## Table of density of states near the Fermi level, volume per atom and density for crystals that contain carbon

Here we give the density of states near the Fermi level, volume per atom and density of 11 crystals that contain carbon. The values come from rev-vdW-DF2 calculations in VASP 6.6.1. Unlike the other columns, the mean atomic mass follows directly from the formula.

| crystal | structure | mean atomic mass (u) | DOS within 0.2 eV of the Fermi level (states/eV per atom) | volume per atom (Å³) | density (g/cm³) |
|---|---|---|---|---|---|
| SiGeC | P-3m1 | 37.6 | 0.2 | 15.0 | 4.160 |
| Si2Te5SeC | P3m1 | 87.2 | 0.1 | 24.6 | 5.900 |
| Ti2Se2C | I4/mmm | 53.1 | 0.6 | 19.3 | 4.578 |
| Ti4CN2 | I-4m2 | 33.1 | 0.7 | 11.0 | 5.003 |
| SnC | WC type | 65.4 | 0.5 | 14.7 | 7.386 |
| GeSnC | P-3m1 | 67.8 | 0.1 | 18.7 | 6.029 |
| FePC | R-3m | 32.9 | 0.5 | 12.2 | 4.488 |
| Zr3CN2 | I4/mmm | 52.3 | 0.3 | 12.3 | 7.047 |
| AgAuB2C2 | P-3m1 | 58.4 | 0.2 | 11.1 | 8.726 |
| CrPC | R-3m | 31.7 | 0.7 | 10.9 | 4.830 |
| TaSi3SnC3 | R3m | 52.5 | 0.4 | 13.4 | 6.520 |

As a rule, the volume per atom is larger where the mean atomic mass is higher. The rule does not always hold. SiGeC and AgAuB2C2 are a counterexample. With 58.4 u against 37.6 u, AgAuB2C2 has the higher mean atomic mass. But its volume per atom is smaller: 11.1 Å³, against 15.0 Å³ for SiGeC. The same happens with SnC and Ti2Se2C. Here SnC has the higher mean atomic mass (65.4 u, while Ti2Se2C has 53.1 u). Still, SnC has the smaller volume per atom: 14.7 Å³ against 19.3 Å³. Si2Te5SeC has the largest volume per atom in the table, 24.6 Å³. CrPC has the smallest, 10.9 Å³. The volume per atom averages 17.7 Å³ over the 3 crystals that contain silicon. Over the other crystals it averages 13.8 Å³.